For 6 crystals of space group Cm that contain oxygen we calculated the band gap, mean nearest-neighbour distance and effective electron mass with PBEsol in VASP, and the table collects those values.

| crystal | band gap (eV) | mean nearest-neighbour distance (Å) | electron mass (mₑ) |
|---|---|---|---|
| Y2TiSiO7 | 4.32 | 1.81 | 2.85 |
| Y2HfSiO7 | 4.65 | 1.85 | 0.47 |
| Y2ZrSiO7 | 4.64 | 1.86 | 0.49 |
| LaLu5Al2O12 | 3.88 | 1.98 | 0.39 |
| ZrTi3S4O4 | 1.03 | 2.02 | 1.53 |
| LaY2ScO6 | 3.72 | 2.19 | 1.03 |

Now compare mean nearest-neighbour distance with band gap: crystals with a larger mean nearest-neighbour distance mostly have a smaller band gap. If you compare Y2HfSiO7 with Y2TiSiO7, it goes against the trend. Y2HfSiO7 has the larger mean nearest-neighbour distance (1.85 Å against 1.81 Å), and still its band gap (4.65 eV) is larger than that of Y2TiSiO7 (4.32 eV). Here's a series where only one element changes, moving down its group: Y2TiSiO7 1.81 Å, Y2ZrSiO7 1.86 Å, Y2HfSiO7 1.85 Å. The mean nearest-neighbour distance goes up at some steps and down at others.